### Crystals of space group I4/mmm that contain arsenic compared by density of states near the Fermi level, mean nearest-neighbour distance, density and lattice parameter c

Calculated values of density of states near the Fermi level, mean nearest-neighbour distance, density and lattice parameter c for 7 crystals of space group I4/mmm that contain arsenic follow. All runs used RPBE in GPAW.

```json
[
  {"crystal": "BaCr2As2", "DOS within 0.2 eV of the Fermi level (states/eV per atom)": 0.80, "mean nearest-neighbour distance (Å)": 2.7211, "density (g/cm³)": 5.7, "c (Å)": 13.67},
  {"crystal": "BaCu2As2", "DOS within 0.2 eV of the Fermi level (states/eV per atom)": 0.49, "mean nearest-neighbour distance (Å)": 2.7121, "density (g/cm³)": 6.3, "c (Å)": 11.75},
  {"crystal": "CaPd2As2", "DOS within 0.2 eV of the Fermi level (states/eV per atom)": 0.40, "mean nearest-neighbour distance (Å)": 2.7093, "density (g/cm³)": 6.7, "c (Å)": 10.34},
  {"crystal": "BaMo2As2", "DOS within 0.2 eV of the Fermi level (states/eV per atom)": 0.67, "mean nearest-neighbour distance (Å)": 2.7741, "density (g/cm³)": 6.9, "c (Å)": 14.68},
  {"crystal": "SrPd2As2", "DOS within 0.2 eV of the Fermi level (states/eV per atom)": 0.42, "mean nearest-neighbour distance (Å)": 2.7658, "density (g/cm³)": 7.1, "c (Å)": 10.47},
  {"crystal": "BaPd2As2", "DOS within 0.2 eV of the Fermi level (states/eV per atom)": 0.48, "mean nearest-neighbour distance (Å)": 2.7995, "density (g/cm³)": 7.3, "c (Å)": 10.81},
  {"crystal": "LaPd2As2", "DOS within 0.2 eV of the Fermi level (states/eV per atom)": 0.35, "mean nearest-neighbour distance (Å)": 2.7312, "density (g/cm³)": 8.1, "c (Å)": 10.63}
]
```

Crystals with a larger lattice parameter c mostly have a higher density of states near the Fermi level. BaMo2As2 runs against this: its lattice parameter c is larger than that of BaCr2As2 (14.68 Å against 13.67 Å), but its density of states near the Fermi level is lower (0.67 states/eV per atom against 0.80 states/eV per atom). Averaged over the 4 crystals that contain palladium, the lattice parameter c is 10.56 Å. The remaining crystals average 13.37 Å.